For 11 sheets that contain chromium we computed the band gap and net spin moment per atom with r2SCAN in VASP, and the results are collected in the table. The crystal structures were relaxed beforehand with rev-vdW-DF2, a different method from the one used for these values.

```
crystal             form  band gap (eV)  net moment per atom (μB)
CrAgP2Se6       2 layers            0.9                     0.300
TiCrS4      single layer            0.0                     0.363
CrPS4           2 layers            1.2                     0.500
CrAlCl2O2       2 layers            1.7                     0.500
CrBiS2Br2       2 layers            0.0                     0.500
CrSiTe3     single layer            0.8                     0.600
CrGeTe3         2 layers            0.6                     0.600
Cr3AlCl4O4  single layer            1.7                     0.750
CrBr3       single layer            2.2                     0.750
CrSBr           2 layers            0.9                     1.000
Cr2SbIBr2       2 layers            0.0                     1.125
```

In the net spin moment per atom column the two ends are Cr2SbIBr2 and CrAgP2Se6: Cr2SbIBr2 has the largest net spin moment per atom with 1.125 μB, and CrAgP2Se6 the smallest net spin moment per atom with 0.300 μB. In this table the net spin moment per atom and the band gap show no clear relation to each other.